This table gives Poisson's ratio, volume per atom, shear modulus and formation energy for 16 crystals of 5 elements. They were computed in UPET 0.3.1 at the PET-OMat-S level.

| crystal | structure | Poisson's ratio | volume per atom (Å³) | shear modulus (GPa) | formation energy (eV/atom) |
|---|---|---|---|---|---|
| Hf2Ta2NbCN4 | Cm | 0.310 | 11.4 | 116.7 | −1.223 |
| Ca2LiMg2B3N6 | Fmmm | 0.351 | 11.5 | 30.4 | −1.021 |
| Y2ScAl2InN6 | C2/m | 0.191 | 12.0 | 102.3 | −1.123 |
| Y2Sc2AlInN6 | Cm | 0.218 | 12.5 | 104.3 | −1.296 |
| Fe6CoNi2Pd2Pt | Cm | 0.295 | 12.6 | 73.1 | −0.056 |
| MgZnGeSnN4 | P1 | 0.267 | 13.0 | 74.1 | −0.307 |
| Al3Ga2In3P3N5 | Cm | 0.282 | 16.1 | 54.1 | −0.315 |
| K2Li2HfTiN4 | I-42m | 0.349 | 16.5 | 20.6 | −0.924 |
| Si4Ge3SnPbC3 | Cm | 0.329 | 17.8 | 33.6 | 0.459 |
| MnCu2SnSe2S2 | P-42_1m | 0.338 | 22.3 | 21.5 | −0.374 |
| Al2Ga2SbAsP2 | P-4 | 0.244 | 23.6 | 39.8 | −0.371 |
| Ga2AgAsSeS | C222_1 | 0.308 | 24.0 | 24.2 | −0.407 |
| Al2Ga3InAs5P | Cm | 0.249 | 24.1 | 37.0 | −0.369 |
| GaAgHg2Se2S2 | Fmm2 | 0.347 | 26.3 | 16.6 | −0.315 |
| AlGa6In5Sb9As3 | Cm | 0.265 | 31.0 | 24.0 | −0.156 |
| ZnCd3PbTe4Se | C222 | 0.398 | 35.8 | 7.5 | −0.414 |

The shear modulus is highest for Hf2Ta2NbCN4 (116.7 GPa) and lowest for ZnCd3PbTe4Se (7.5 GPa). Crystals with a higher shear modulus mostly have a smaller volume per atom. Al2Ga3InAs5P and K2Li2HfTiN4 go against this tendency. The shear modulus of Al2Ga3InAs5P is higher (37.0 GPa against 20.6 GPa), yet its volume per atom is larger: 24.1 Å³ against 16.5 Å³. The same holds for MgZnGeSnN4 and Ca2LiMg2B3N6: although the shear modulus of MgZnGeSnN4 is higher, at 74.1 GPa against 30.4 GPa for Ca2LiMg2B3N6, the volume per atom of MgZnGeSnN4 is larger, at 13.0 Å³ against 11.5 Å³.